Calculations with PBE in Quantum ESPRESSO give the band gap and surface energy of the 16 films with (11-20) faces listed in the table below.

```
crystal            crystal structure    film  band gap (eV)  surface energy (J/m²)
GaInN2(11-20)                   R-3m   4.8 Å           0.00                   1.54
WMo2(11-20)                    P-3m1  11.2 Å           0.00                   2.95
TiNbN2(11-20)                  P-6m2   8.9 Å           0.00                   2.57
ZrHf(11-20)                  WC type   9.6 Å           0.00                   1.74
Al(11-20)                        hcp   9.9 Å           0.00                   0.97
CaSi2(11-20)               CdI2 type   3.9 Å           0.00                   0.83
Sr2AgAuBi2(11-20)              P-6m2   9.8 Å           0.25                   0.56
AlIn4As5(11-20)                  R3m   6.5 Å           0.54                   0.50
GaInSbAs(11-20)                 P3m1   6.6 Å           0.76                   0.40
InAs(11-20)                 wurtzite   6.6 Å           1.08                   0.42
Cd2HgSeS2(11-20)                P3m1   4.3 Å           1.69                   0.20
Zn2Hg2SeS3(11-20)               P3m1   4.1 Å           1.81                   0.14
GaAlN2(11-20)                    R3m   9.5 Å           1.95                   1.94
MgZn3SeS3(11-20)                 R3m   7.9 Å           2.46                   0.37
MgCdTe2(11-20)                  P3m1   4.6 Å           2.53                   0.20
Mg4CdS5(11-20)                   R3m   6.1 Å           2.64                   0.54
```

The surface energy spans a range from 0.14 J/m² for Zn2Hg2SeS3(11-20) up to 2.95 J/m² for WMo2(11-20). On the whole, the surface energy is lower where the band gap is larger. This is a tendency, not a strict law. One departure from the rule is found in GaAlN2(11-20), whose band gap of 1.95 eV is larger than the 0.25 eV of Sr2AgAuBi2(11-20), while its surface energy of 1.94 J/m² is higher than the 0.56 J/m² of Sr2AgAuBi2(11-20). Among the 3 crystals that contain nitrogen, the mean surface energy is 2.02 J/m². The remaining crystals have a mean of 0.76 J/m².